### Calculated gap between filled and empty levels and maximum atomic spin moment for point defects in crystals that contain hafnium

VASP calculations at the LAK level gave the gap between filled and empty levels and maximum atomic spin moment of the 10 point defects in crystals that contain hafnium listed here. The structures were relaxed beforehand with PBEsol.

| crystal | crystal structure | defect | gap between filled and empty levels (eV) | max. spin moment of an atom (μB) |
|---|---|---|---|---|
| Hf2SiSnO8 | I-4m2 | Y-doped, cell of 24 atoms | 0.00 | 0.082 |
| Zr3HfO8 | I-42m | Nb-doped, cell of 24 atoms | 0.49 | 0.862 |
| ZrHf3O8 | Amm2 | Nb-doped, cell of 24 atoms | 0.52 | 0.781 |
| HfO2 | P4_2/mnm | Hf vacancy, cell of 23 atoms | 0.00 | 0.652 |
| HfTi3O8 | Cmmm | 12.5% N | 1.06 | 0.558 |
| ZrHfGe2O8 | I-4m2 | Sb-doped, cell of 36 atoms | 0.38 | 0.202 |
| Hf3N4 | Fd-3m | Al-doped, cell of 28 atoms | 0.00 | 0.080 |
| HfSiGe2O8 | Cmmm | 12.5% N | 1.11 | 0.600 |
| ZrHfO4 | C2/m | Hf vacancy, cell of 35 atoms | 0.00 | 0.715 |
| ZrHfTiGeO8 | Pm | 6.25% N | 1.52 | 0.586 |

The 3 crystals that contain germanium have a mean gap between filled and empty levels of 1.00 eV, the others one of 0.30 eV. There is no evident relation between maximum atomic spin moment and gap between filled and empty levels in these data.